Crystals that contain tin: elastic constants C33

Calculations with PET-OMat-S+D3(BJ), run in UPET, provide the elastic constants C33 of the 11 crystals that contain tin in the table below. Unlike the other columns, the mean atomic mass comes from the formula alone, not from the calculations.

| crystal | structure | mean atomic mass (u) | C33 (GPa) |
|---|---|---|---|
| SnPbI6 | R3 | 136 | 19 |
| SnPbAs2 | R3m | 119 | 35 |
| ZrHfNi2Sn2 | R3m | 104 | 229 |
| ZrSn3Se8 | P-3m1 | 90 | 31 |
| Zr2Sn3Se5S5 | P3m1 | 73 | 34 |
| GeSn5C4 | I-4 | 71 | 161 |
| ZrSn2Se2S4 | P3m1 | 68 | 39 |
| SiGeSn4C4 | I-4 | 62 | 187 |
| Sn3N4 | P6_3/m | 59 | 244 |
| Ge3Sn3N8 | R3 | 49 | 265 |
| Si7SnC8 | P3m1 | 26 | 507 |

The elastic constant C33 ranges from 19 GPa for SnPbI6 to 507 GPa for Si7SnC8. As a rule, the elastic constant C33 is lower where the mean atomic mass is higher.

The tendency does not hold for ZrHfNi2Sn2 and ZrSn2Se2S4. Although ZrHfNi2Sn2 has a higher mean atomic mass (104 u against 68 u), its elastic constant C33 is higher than that of ZrSn2Se2S4 (229 GPa against 39 GPa). The comparison of SnPbAs2 with ZrSn3Se8 shows the same kind of departure. With 119 u against 90 u, SnPbAs2 has the higher mean atomic mass, but its elastic constant C33 of 35 GPa is higher than that of ZrSn3Se8, which is 31 GPa. On average, the elastic constant C33 is 285 GPa for the 3 crystals that contain carbon and 112 GPa for the rest.